### Calculated density, transverse speed of sound and Young's modulus of crystals that contain aluminium

Using r2SCAN+D3(BJ)-ATM in the unnamed code, density, transverse speed of sound and Young's modulus were calculated for 16 crystals that contain aluminium, and the table gives the results.

```
crystal               density (g/cm³)  transverse speed of sound (km/s)  Young's modulus (GPa)
Al2InSbP2 (P3m1)                 3.94                             3.081                   95.4
MgZnAl4O8 (F-43m)                4.12                             5.144                  278.9
GaAlAs2 (P-4m2)                  4.53                             3.204                  116.0
ScAlO3 (R3c)                     4.11                             5.205                  281.4
AlGaIn4N6 (Cm)                   6.43                             3.342                  187.6
Al2In2SbAsP2 (Pmm2)              4.43                             2.841                   91.5
Ba2AlSbO6 (P4/mmm)               6.76                             4.092                  274.7
Al2SbAs (P3m1)                   4.04                             3.056                   94.9
Ba2NbAlO6 (P4/mmm)               6.37                             4.248                  282.4
AlIn2N3 (Cm)                     6.09                             3.484                  192.7
Al3AsP2 (Imm2)                   2.86                             4.161                  125.0
Li3Al2GaO6 (C2/m)                4.06                             5.146                  262.2
TiAl2Ag (P4/mmm)                 5.47                             3.210                  146.3
AlGaAsP (I2_12_12_1)             3.94                             3.582                  126.2
Ba2TaAlO6 (P4/mmm)               7.52                             3.982                  291.9
Al2O3 (R-3c)                     4.01                             6.465                  413.8
```

As a rule, a higher Young's modulus goes with a higher transverse speed of sound in this table. Against the trend, the transverse speed of sound of Ba2TaAlO6 (3.982 km/s) is lower than that of Li3Al2GaO6 (5.146 km/s), even though the Young's modulus of Ba2TaAlO6 is higher, 291.9 GPa against 262.2 GPa. Al2O3 shows the highest Young's modulus here (413.8 GPa), Al2In2SbAsP2 the lowest (91.5 GPa).